For 10 crystals that contain hafnium, the mean nearest-neighbour distance and minimum optical phonon frequency given below were obtained from SevenNet-0 calculations performed with SevenNet 0.13.0.

| crystal | mean nearest-neighbour distance (Å) | min. optical phonon at Γ (cm⁻¹) |
|---|---|---|
| HfGeO4 (Pc) | 1.885 | 102.2 |
| Hf2Ti3C2N3 (Cm) | 2.170 | 96.1 |
| HfZnSb (half-Heusler) | 2.882 | 92.2 |
| Zr4HfS10 (I4/m) | 2.702 | 79.8 |
| Hf2Ti2VN5 (R3m) | 2.163 | 71.9 |
| HfGeSe4 (I4_1/a) | 2.549 | 56.9 |
| Hf2Al3Au3 (Amm2) | 2.810 | 27.6 |
| HfWO4 (P4/mmm) | 2.195 | -54.8 |
| HfTiGe2O6 (I4mm) | 1.970 | -177.6 |
| Hf2Sb2O7 (Fd-3m) | 2.140 | -233.6 |

The minimum optical phonon frequency is highest for HfGeO4 (102.2 cm⁻¹) and lowest for Hf2Sb2O7 (-233.6 cm⁻¹). We find no systematic dependence of the minimum optical phonon frequency on the mean nearest-neighbour distance among these crystals. For Hf2Ti3C2N3 and Hf2Sb2O7, the mean nearest-neighbour distance is almost equal (2.170 Å and 2.140 Å), but the minimum optical phonon frequency is 96.1 cm⁻¹ and -233.6 cm⁻¹, respectively. The table reports imaginary phonon frequencies as negative numbers. Where such a value occurs, the corresponding structure is not stable in this form.